Debye temperature, elastic constant C11 and volume per atom of crystals of three elements

Below are 12 crystals of three elements with their Debye temperature, elastic constant C11 and volume per atom. I computed every value in UPET 0.3.1 at the PET-OMat-S level.

| crystal | elastic Debye temperature (K) | C11 (GPa) | volume per atom (Å³) |
|---|---|---|---|
| TaMoN2 (P-3m1) | 622.2 | 523 | 10.46 |
| Si3GeC2 (P3m1) | 528.3 | 210 | 13.16 |
| CaZrCo10 (P6/mmm) | 295.3 | 164 | 13.39 |
| ZnIr3N (Pm-3m) | 278.8 | 351 | 13.59 |
| CoMoSi (half-Heusler) | 420.5 | 268 | 14.21 |
| Ru4AsP (P4mm) | 391.3 | 311 | 14.34 |
| Co2SbP (P-6m2) | 346.9 | 210 | 14.51 |
| NiIr3Si8 (R-3m) | 286.9 | 209 | 15.08 |
| Ta6GaPb (Pm-3) | 197.4 | 242 | 18.48 |
| AgSbS2 (R3m) | 164.3 | 70 | 24.19 |
| RbLiSe (P4/nmm) | 215.0 | 41 | 27.24 |
| La3AlB (Pm-3m) | 193.8 | 66 | 29.54 |

The volume per atom is largest for La3AlB, at 29.54 Å³, and smallest for TaMoN2, at 10.46 Å³. As a rule, the Debye temperature is lower where the volume per atom is larger, though not in every case. Compare Co2SbP with ZnIr3N. With 14.51 Å³ against 13.59 Å³, Co2SbP has a larger volume per atom, yet its Debye temperature of 346.9 K is higher than the 278.8 K of ZnIr3N. For Si3GeC2 I get a volume per atom of 13.16 Å³ and for CaZrCo10 one of 13.39 Å³, nearly the same. The Debye temperature, however, is 528.3 K for Si3GeC2 and 295.3 K for CaZrCo10.